Below, the table shows the minimum direct gaps of 8 crystals of space group R3m that contain nitrogen, as we calculate them with WC in FLEUR. Before these calculations, we relax the crystal structures with r2SCAN. We obtain the mean atomic mass from the formula, not from the calculations.

```
crystal     mean atomic mass (u)  minimum direct gap (eV)
YSc2Ga2N5                     39                     1.37
ScInN2                        47                     1.26
YSc2In2N5                     48                     1.64
GaInN2                        53                     0.15
Sc2AlIn2N5                    42                     2.15
AlN                           20                     4.15
Sc2GaIn2N5                    46                     1.74
Sc2Ga2InN5                    41                     2.05
```

AlN has the largest minimum direct gap in the table (4.15 eV), and GaInN2 has the smallest minimum direct gap (0.15 eV). Most crystals follow one pattern here: the higher the mean atomic mass, the smaller the minimum direct gap.

Sc2AlIn2N5 does not follow this trend. Its mean atomic mass is higher than that of YSc2Ga2N5 (42 u against 39 u), but its minimum direct gap is larger (2.15 eV against 1.37 eV). Averaged over the 4 crystals that contain gallium, the minimum direct gap is 1.33 eV. For the remaining crystals, the mean is 2.30 eV.